**Calculated minimum direct gap, effective hole mass and effective electron mass of crystals that contain antimony**

The table below lists the minimum direct gap, effective hole mass and effective electron mass of 11 crystals that contain antimony, as calculated with PBEsol in FLEUR. All calculations were performed on structures previously relaxed with r2SCAN.

| crystal | structure | minimum direct gap (eV) | hole mass (mₑ) | electron mass (mₑ) |
|---|---|---|---|---|
| InAlSb2 | R3m | 0.3 | 0.06 | 0.027 |
| CsMgSb | P4/nmm | 0.9 | 0.51 | 0.290 |
| TlSbO3 | R-3 | 2.6 | 0.87 | 0.760 |
| Na3Sb | P6_3/mmc | 0.4 | 0.18 | 0.063 |
| CsLi2Sb | Heusler | 1.2 | 0.21 | 0.376 |
| Li3Sb | P6_3/mmc | 1.8 | 0.43 | 0.280 |
| NaSrSb | half-Heusler | 1.5 | 3.34 | 0.171 |
| Al2SbAs | P-4m2 | 0.6 | 0.18 | 0.123 |
| LiSbS2 | P3m1 | 0.9 | 0.16 | 0.838 |
| InAlSb2 | P3m1 | 0.3 | 0.07 | 0.031 |
| RbMgSb | P4/nmm | 1.1 | 0.49 | 0.173 |

The 3 crystals that contain aluminium have a mean minimum direct gap of 0.4 eV, the others one of 1.3 eV. A larger effective hole mass tends to go with a larger minimum direct gap in this table. CsMgSb and CsLi2Sb run against this tendency. Although CsMgSb has the larger effective hole mass (0.51 mₑ, compared with 0.21 mₑ for CsLi2Sb), its minimum direct gap of 0.9 eV is smaller than the 1.2 eV of CsLi2Sb.